**Crystals that contain sodium: volume per atom and birefringence**

The numbers below are calculated, not measured. They give volume per atom and birefringence for 8 crystals that contain sodium, from PBE runs in VASP 6.6.1.

| crystal | structure | volume per atom (Å³) | birefringence, extraordinary less ordinary index |
|---|---|---|---|
| NaLiMgC2O6 | R3 | 10.66 | -0.1661 |
| NaTiCu3Se4 | P-43m | 23.04 | 0.0000 |
| NaCl | CsCl type | 21.43 | 0.0000 |
| Na2Te | antifluorite | 32.70 | 0.0000 |
| RbNaHI | P4mm | 35.15 | -0.0516 |
| NaCl | zinc blende | 30.41 | 0.0000 |
| KNaNbSbO6 | F-43m | 12.72 | 0.0000 |
| RbNaF2 | R-3m | 17.90 | -0.0018 |

RbNaHI has the largest volume per atom, at 35.15 Å³. NaLiMgC2O6 has the smallest, at 10.66 Å³. There is no clear trend between birefringence and volume per atom in these crystals.